The table lists the shear modulus, density and entropy at 298 K of 10 crystals of space group Pm-3m, calculated with PBEsol in VASP 6.6.1.

| crystal | shear modulus (GPa) | density (g/cm³) | entropy at 298 K (J/(K·mol of atoms)) |
|---|---|---|---|
| Rb3KCl4 | 9 | 2.67 | 46.43 |
| KNa3Br4 | 10 | 3.09 | 46.10 |
| Ba4TeS3 | 23 | 4.65 | 43.54 |
| La4Se3S | 38 | 6.44 | 38.30 |
| La4As3P | 43 | 6.00 | 37.44 |
| YSc3Sb4 | 37 | 5.75 | 36.40 |
| CdNi3C | 72 | 9.01 | 28.84 |
| YRh3B | 97 | 9.49 | 28.83 |
| Y4P3S | 65 | 4.63 | 27.68 |
| Sc3SnC | 88 | 4.89 | 25.69 |

The shear modulus of YRh3B, 97 GPa, is the highest shear modulus in the set. At the other end lies Rb3KCl4, with 9 GPa. Across the table, shear modulus and entropy at 298 K tend to run in opposite directions: crystals with a higher shear modulus mostly have a lower entropy at 298 K. Comparing La4Se3S with YSc3Sb4 gives a counterexample. The shear modulus of La4Se3S (38 GPa) exceeds that of YSc3Sb4 (37 GPa), while the entropy at 298 K of La4Se3S (38.30 J/(K·mol of atoms)) is higher than that of YSc3Sb4 (36.40 J/(K·mol of atoms)).